**Crystals that contain aluminium: effective hole mass and mean nearest-neighbour distance**

The table below gives effective hole mass and mean nearest-neighbour distance for 9 crystals that contain aluminium, calculated with rev-vdW-DF2 using VASP. The mean atomic mass in the table is not a result of the calculations. It follows directly from the formula.

\begin{tabular}{lrrrr}
\hline
crystal & structure & hole mass (mₑ) & mean atomic mass (u) & mean nearest-neighbour distance (Å) \\
\hline
AlSnTe3 & P-31m & 0.475 & 105.7 & 2.801 \\
AlSe & P6\_3/mmc & 0.400 & 53.0 & 2.467 \\
Al2SeS & P-6m2 & 0.518 & 41.2 & 2.395 \\
AlBP2 & Pmm2 & 0.524 & 24.9 & 1.971 \\
AlB5P6 & Pm & 0.352 & 22.2 & 1.995 \\
AlB3AsN3 & Imm2 & 0.541 & 22.0 & 1.564 \\
AlB5P3N3 & P-6m2 & 0.203 & 18.0 & 1.743 \\
AlBN2 & P-6m2 & 1.730 & 16.5 & 1.660 \\
AlBN2 & Aem2 & 1.000 & 16.5 & 1.553 \\
\hline
\end{tabular}

The mean nearest-neighbour distance ranges from 1.553 Å for AlBN2 (Aem2) to 2.801 Å for AlSnTe3. Across the table, a higher mean atomic mass tends to go with a larger mean nearest-neighbour distance. Compare AlBP2 with AlB5P6. Although AlBP2 has the higher mean atomic mass (24.9 u, against 22.2 u), its mean nearest-neighbour distance of 1.971 Å is smaller than the 1.995 Å of AlB5P6.